Listed below are 17 crystals that contain tellurium together with their density and mean nearest-neighbour distance. All values were obtained from rev-vdW-DF2 calculations performed in VASP.

```
crystal      structure  density (g/cm³)  mean nearest-neighbour distance (Å)
TiTeSe2             Pm              6.0                                 2.60
TaWTe2Se2         P3m1              9.1                                 2.64
Pt2SnSb2Te6        R3m              8.3                                 2.92
WMo3Te6S2         Imm2              7.6                                 2.62
ZrGe2PbTe5        P3m1              6.6                                 2.89
CuGe2SnTe5        P3m1              6.6                                 2.86
TaMoTe3S          P3m1              7.9                                 2.66
Sn2TeSe2S           Pm              5.7                                 2.72
Sn2Sb4Te5S3         Pm              5.8                                 2.86
ScGeSbTeSe3         Pm              5.5                                 2.73
In2PbTe2S2         R3m              6.4                                 2.83
InSb3Te6            Cm              6.4                                 3.02
Zn4SnTe4Se         R3m              6.6                                 2.85
SnTeS             P3m1              5.6                                 2.80
MgTiGe2Te5        P3m1              5.7                                 2.81
Mo2Te3Se            Pm              7.4                                 2.68
VMoTe3Se         P-3m1              7.0                                 2.65
```

Values of the mean nearest-neighbour distance lie between 2.60 Å, for TiTeSe2, and 3.02 Å, for InSb3Te6. The values of the mean nearest-neighbour distance and of the density appear unrelated across these crystals. A similar mean nearest-neighbour distance does not imply a similar density: TaWTe2Se2 (2.64 Å, 9.1 g/cm³) and VMoTe3Se (2.65 Å, 7.0 g/cm³) are an example.